### Crystals that contain magnesium: band gaps

This page collects calculated band gaps for 19 crystals that contain magnesium. The calculations were carried out in GPAW at the PW91 level. The calculations were done on structures that had previously been relaxed with PBEsol. The mean atomic mass is derived from the formula of each crystal rather than calculated.

| crystal | structure | band gap (eV) | mean atomic mass (u) |
|---|---|---|---|
| Lu2MgS4 | spinel | 1.838 | 71.78 |
| MgZn3O4 | Pm | 1.357 | 35.56 |
| Y2MgSb2 | P4/mbm | 0.000 | 89.13 |
| Ba2Mg4PbSb3 | P-4m2 | 0.000 | 94.44 |
| NaMgF3 | cubic perovskite | 6.112 | 20.86 |
| Mg2HgTe2Se | P3m1 | 0.636 | 97.23 |
| MgTeH2O5 | C2/c | 2.522 | 25.99 |
| MgS | wurtzite | 3.347 | 28.18 |
| MgZnTe2 | R3m | 1.381 | 86.22 |
| RbLiMgF4 | P4/mmm | 5.544 | 27.53 |
| MgZnGa4O8 | F-43m | 2.941 | 35.47 |
| MgZn2Cu | Heusler | 0.000 | 54.65 |
| Li2MgC2O6 | R-3 | 4.563 | 14.38 |
| MgO | zinc blende | 3.666 | 20.15 |
| Na4MgAu | I422 | 0.000 | 52.21 |
| MgCuBi | half-Heusler | 0.000 | 98.94 |
| Mg2ZnCuO4 | P-6m2 | 0.000 | 30.19 |
| Mg2Cd2TeSeS2 | Pm | 0.886 | 68.02 |
| MgH2SeO5 | C2/c | 3.784 | 20.59 |

Crystals with a larger band gap tend to have a lower mean atomic mass. An exception is found for MgZnTe2 and Mg2ZnCuO4: the band gap of MgZnTe2 is larger (1.381 eV against 0.000 eV), yet its mean atomic mass is higher (86.22 u against 30.19 u). MgZn3O4 and MgZnTe2 are almost alike in band gap (1.357 eV, 1.381 eV) but clearly apart in mean atomic mass (35.56 u, 86.22 u). The mean band gap is 0.000 eV for the 3 crystals that contain copper and 2.411 eV for all others. It is known that PW91 tends to give band gaps smaller than the measured values.